Using the unnamed code and r2SCAN, we calculated the lattice parameter a, bulk modulus and transverse speed of sound for 15 crystals of space group Im-3m, and the table shows the results. Unlike the other properties, the mean atomic mass needs no calculation beyond simple arithmetic, since it comes straight from the formula.

```
crystal   a (Å)  mean atomic mass (u)  bulk modulus (GPa)  transverse speed of sound (km/s)
La4MgZn3  7.606                 97.01               44.08                              2.06
Al4Rh3Ru  5.950                 64.72              218.15                              3.95
La4Mg3Zn  7.834                 86.74               36.70                              2.15
W3MoO12   7.590                 52.47              249.63                              4.59
Li4MgHg3  6.588                 81.73               35.24                              1.50
Sc4AlRu3  6.473                 63.75              133.98                              3.13
Al3GaCo4  5.656                 48.30              200.24                              4.21
Y4In3Cu   7.406                 95.45               65.67                              2.27
TaW7      6.364                183.48              305.04                              2.80
YSc3Cu4   6.592                 59.74               89.12                              2.82
Sc4Al3Ru  6.656                 45.23               99.73                              3.90
Al4NiRu3  5.910                 58.73              210.61                              4.04
K4I3Cl    8.383                 71.57               15.63                              1.56
Al4Ni3Ru  5.795                 48.13              188.52                              3.64
Y3ScCu4   6.821                 70.73               78.58                              2.51
```

W3MoO12 has the highest transverse speed of sound in the table, at 4.59 km/s, and Li4MgHg3 the lowest, at 1.50 km/s. Crystals with a higher transverse speed of sound tend to have a higher bulk modulus as well, though not in every case. Not every crystal fits. Al3GaCo4 has a transverse speed of sound of 4.21 km/s and TaW7 one of 2.80 km/s, so the transverse speed of sound of Al3GaCo4 is higher. Yet the bulk modulus of Al3GaCo4 is lower: 200.24 GPa against 305.04 GPa. With 2.80 km/s and 2.82 km/s, TaW7 and YSc3Cu4 are almost twins in transverse speed of sound. Their bulk modulus is another matter: 305.04 GPa for TaW7, 89.12 GPa for YSc3Cu4.